**Exercise: lattice parameter b and density of states near the Fermi level of crystals of space group Pm that contain silicon**

The lattice parameter b and density of states near the Fermi level of 14 crystals of space group Pm that contain silicon are given below. These values come from calculations with LDA in SIESTA. These results do not show which crystals can actually be made. Some of the crystals are known only from calculations.

| crystal | b (Å) | DOS within 0.2 eV of the Fermi level (states/eV per atom) |
|---|---|---|
| Pt2Ir2SiGe3 | 3.623 | 0.15 |
| PdPtIr2Si4 | 3.516 | 0.16 |
| Pd3PtSiGe3 | 3.542 | 0.24 |
| CoPtIr2Si4 | 3.334 | 0.26 |
| CoPt3Si4 | 3.490 | 0.26 |
| HfTi3Si3Ge | 3.651 | 0.28 |
| CoPtRu2Si4 | 3.007 | 0.32 |
| Co2PtRuSi4 | 3.042 | 0.40 |
| HfTa3Si4 | 3.740 | 0.46 |
| HfNb3Si4 | 3.706 | 0.50 |
| Co3IrSi4 | 2.937 | 0.51 |
| Zr2TiWSi4 | 3.699 | 0.52 |
| HfV3Si4 | 3.636 | 0.73 |
| Co4SiGe3 | 3.051 | 0.80 |

Of all the crystals, Co4SiGe3 has the highest density of states near the Fermi level, with 0.80 states/eV per atom. At the other end stands Pt2Ir2SiGe3, with 0.15 states/eV per atom. Sorting by the lattice parameter b does not put the density of states near the Fermi level in any clear order. The two quantities appear unrelated here. Take HfV3Si4 0.73 states/eV per atom, HfNb3Si4 0.50 states/eV per atom, HfTa3Si4 0.46 states/eV per atom. From one member to the next, a single element is replaced by the one below it in its group. Each step decreases the density of states near the Fermi level.